For each of 10 crystals of space group R-3m, the table shows the Debye temperature, shear modulus, longitudinal speed of sound and elastic constant C13. These figures were computed with PBEsol, using the unnamed code.

<table>
<tr><th>crystal</th><th>elastic Debye temperature (K)</th><th>shear modulus (GPa)</th><th>longitudinal speed of sound (km/s)</th><th>C13 (GPa)</th></tr>
<tr><td>SiGe5N8</td><td>830</td><td>178.7</td><td>8.839</td><td>83.86</td></tr>
<tr><td>Sc2GeTe</td><td>328</td><td>41.8</td><td>4.913</td><td>53.70</td></tr>
<tr><td>NiAg</td><td>341</td><td>60.5</td><td>4.875</td><td>101.65</td></tr>
<tr><td>Y4CdAgHg2</td><td>217</td><td>29.8</td><td>3.660</td><td>43.92</td></tr>
<tr><td>ZrTaSi2</td><td>353</td><td>58.7</td><td>5.370</td><td>125.75</td></tr>
<tr><td>SnN3</td><td>432</td><td>51.0</td><td>5.332</td><td>42.52</td></tr>
<tr><td>Ni3Sn2Te2</td><td>256</td><td>35.5</td><td>3.867</td><td>59.91</td></tr>
<tr><td>TiTaSi2</td><td>340</td><td>48.1</td><td>5.345</td><td>131.64</td></tr>
<tr><td>Lu4Zn2CuIr</td><td>245</td><td>45.7</td><td>3.643</td><td>56.32</td></tr>
<tr><td>AlCu</td><td>400</td><td>45.6</td><td>5.667</td><td>71.87</td></tr>
</table>

SiGe5N8 has the highest shear modulus in the table, 178.7 GPa. The lowest shear modulus belongs to Y4CdAgHg2, at 29.8 GPa. The Debye temperature mostly follows the shear modulus. A higher shear modulus usually comes with a higher Debye temperature. NiAg and SnN3 go against this. Although NiAg has the higher shear modulus of the two (60.5 GPa and 51.0 GPa), its Debye temperature of 341 K is lower than the 432 K of SnN3. The tendency also fails for TiTaSi2 and AlCu. With 48.1 GPa against 45.6 GPa, TiTaSi2 has the higher shear modulus, but its Debye temperature is lower: 340 K compared with 400 K for AlCu.